Calculated maximum gap near the Fermi level and maximum atomic spin moment of point defects in crystals that contain oxygen

The table lists the maximum gap near the Fermi level and maximum atomic spin moment of 10 point defects in crystals that contain oxygen, as calculated at the vdW-DF2 level with SIESTA. Prior to these calculations, the structures were relaxed with PBEsol.

```
crystal	crystal structure	defect	max. gap near the Fermi level (eV)	max. spin moment of an atom (μB)
NiO	R-3m	O vacancy, cell of 27 atoms	0.59	1.3
Sc2SnPbO6	R3	Mn-doped, cell of 30 atoms	0.92	3.5
Cr2O3	R-3c	F interstitial, cell of 41 atoms	0.99	2.5
Ca6PtO8	Fm-3m	Li interstitial, cell of 31 atoms	1.29	0.5
Ba3SrNb2O9	P-3m1	N-doped, cell of 30 atoms	1.41	0.7
MgGa2O4	Imma	Ga vacancy (4-fold site), cell of 27 atoms	1.89	0.6
SnC3O8	C2	Al-doped, cell of 24 atoms	2.45	0.2
BaZrO3	cubic perovskite	4.17% N	2.46	0.7
Mg2TiO4	spinel	12.5% Cl	2.80	0.5
Si2GeO6	C2	Al-doped, cell of 36 atoms	4.37	0.2
```

Among the crystals listed, the maximum gap near the Fermi level is largest for Al-doped Si2GeO6, at 4.37 eV, and smallest for the O vacancy in NiO, at 0.59 eV. Crystals with a larger maximum gap near the Fermi level tend to have a smaller maximum atomic spin moment. Not every pair fits. For BaZrO3 with 4.17% N the maximum gap near the Fermi level is 2.46 eV and the maximum atomic spin moment is 0.7 μB. For the Li interstitial in Ca6PtO8 they are 1.29 eV and 0.5 μB. The maximum atomic spin moment of BaZrO3 with 4.17% N is larger, although its maximum gap near the Fermi level is larger.